Calculation setup: PBE, code CP2K. The table gives volume per atom, density and band gap for 14 crystals of space group Cm that contain selenium. Unlike the other columns, mean atomic mass follows from the formula and was not calculated.

```
crystal        volume per atom (Å³)  density (g/cm³)  mean atomic mass (u)  band gap (eV)
GeSnSb2Te2Se3                  30.4             5.63                 103.0           0.00
MnHg5Te4Se2                    34.0             7.02                 143.9           0.00
GeSnSb2Se5                     28.7             5.34                  92.2           0.00
Ti2FeSeS3                      16.0             4.84                  46.7           0.00
Sn2Bi2Se5                      31.0             6.26                 116.7           0.00
Hf3SnTeSe2S5                   25.3             6.02                  91.7           0.00
HfPt2TeSe3S2                   25.4             7.26                 110.8           0.00
NbBiSe4                        28.3             6.04                 103.0           0.00
LiPSe2                         20.8             3.90                  49.0           0.30
Pb2SeS                         30.1             7.24                 131.4           0.32
Pb6Te2Se3S                     33.3             7.35                 147.3           0.34
Ge2Sn2TeSe3                    28.1             5.51                  93.4           0.37
Cd4Te3Se                       34.8             5.43                 113.9           0.37
MnZn5Te4Se2                    28.0             5.18                  87.5           0.84
```

Sorting by density roughly sorts by mean atomic mass as well, with a higher density usually meaning a higher mean atomic mass. Compare Hf3SnTeSe2S5 with Cd4Te3Se: density 6.02 g/cm³ against 5.43 g/cm³, so Hf3SnTeSe2S5 has the higher density. Its mean atomic mass, 91.7 u, is still lower than the 113.9 u of Cd4Te3Se. Cd4Te3Se is less dense than Hf3SnTeSe2S5 because its atoms take up more room, 34.8 Å³ against 25.3 Å³. Its atoms are heavier, but density is mean atomic mass over volume per atom, and here the volume ratio is the bigger factor. The highest density in the table belongs to Pb6Te2Se3S (7.35 g/cm³), the lowest to LiPSe2 (3.90 g/cm³). For the 5 entries that contain sulfur, the average density comes to 6.54 g/cm³, and for the remainder to 5.59 g/cm³.

As a rule, band gaps calculated with PBE come out smaller than measured.